In this section I turn to 17 phosphorus vacancies. Their outward shift of the neighbours, maximum shift of a host atom and defect formation energy, as listed below, come from calculations with MACE-MPA-0 that I carried out in MACE.

| crystal | crystal structure | defect | mean outward shift of neighbours (Å) | max. shift of a host atom (Å) | defect formation energy (eV) |
|---|---|---|---|---|---|
| Ga5Sb2AsP2 | Cm | P vacancy (site 1 of 2), cell of 29 atoms | -0.460 | 1.5 | 2.479 |
| Ga2AsP | Cm | P vacancy, −0.75% biaxial strain in the (11-20) plane, cell of 35 atoms | -0.413 | 0.9 | 2.382 |
| In4As2PN | R3m | P vacancy, cell of 31 atoms | -0.246 | 0.8 | 1.631 |
| Cd2Sn2Sb3P | C2 | P vacancy, cell of 31 atoms | -0.451 | 0.6 | 0.821 |
| AlIn2As2P | Imm2 | P vacancy, cell of 29 atoms | -0.293 | 0.6 | 2.489 |
| In6P5N | C222 | P vacancy (site 1 of 3), cell of 23 atoms | -0.189 | 0.6 | 1.782 |
| Al3Ga2P5 | Cm | P vacancy (site 4 of 5), cell of 29 atoms | -0.346 | 0.5 | 3.163 |
| Ga4InP5 | R3m | P vacancy (site 4 of 5), cell of 29 atoms | -0.337 | 0.5 | 2.820 |
| In2AsP | R3m | P vacancy (site 2 of 2), cell of 31 atoms | -0.328 | 0.5 | 1.846 |
| AlGa5As3P3 | Pm | P vacancy (site 1 of 3), cell of 23 atoms | -0.302 | 0.5 | 2.984 |
| K4ZnP2 | R-3m | P vacancy, cell of 27 atoms | -0.400 | 0.4 | 2.345 |
| RuP4 | P-1 | P vacancy (site 6 of 6), cell of 29 atoms | -0.078 | 0.4 | 2.184 |
| Al2GaIn3P6 | P-4m2 | P vacancy (site 3 of 3), cell of 23 atoms | -0.190 | 0.4 | 2.410 |
| Al2AsP | P-4m2 | P vacancy, cell of 31 atoms | -0.295 | 0.3 | 3.603 |
| ZrFe4P2 | P4_2/mnm | P vacancy, cell of 27 atoms | -0.074 | 0.1 | 3.486 |
| Ca3PI3 | I4_132 | P vacancy, cell of 27 atoms | 0.066 | 0.1 | 3.968 |
| Ca3PCl3 | Pm-3m | P vacancy, cell of 27 atoms | 0.073 | 0.1 | 4.011 |

A larger maximum shift of a host atom goes, in most cases, with a smaller outward shift of the neighbours. Consider the P vacancy in In4As2PN and the P vacancy in K4ZnP2. The maximum shift of a host atom is 0.8 Å for the P vacancy in In4As2PN and 0.4 Å for the P vacancy in K4ZnP2, so the P vacancy in In4As2PN has the larger maximum shift of a host atom. Its outward shift of the neighbours, however, is larger: -0.246 Å, as against -0.400 Å. A further exception concerns the P vacancy in In6P5N and the P vacancy in Al2AsP: the P vacancy in In6P5N has the larger maximum shift of a host atom (0.6 Å against 0.3 Å), yet its outward shift of the neighbours of -0.189 Å is larger than the -0.295 Å of the P vacancy in Al2AsP. The outward shift of the neighbours ranges from -0.460 Å for the P vacancy in Ga5Sb2AsP2 to 0.073 Å for the P vacancy in Ca3PCl3. All defect energies refer to neutral defects, with atoms exchanged with the pure elements.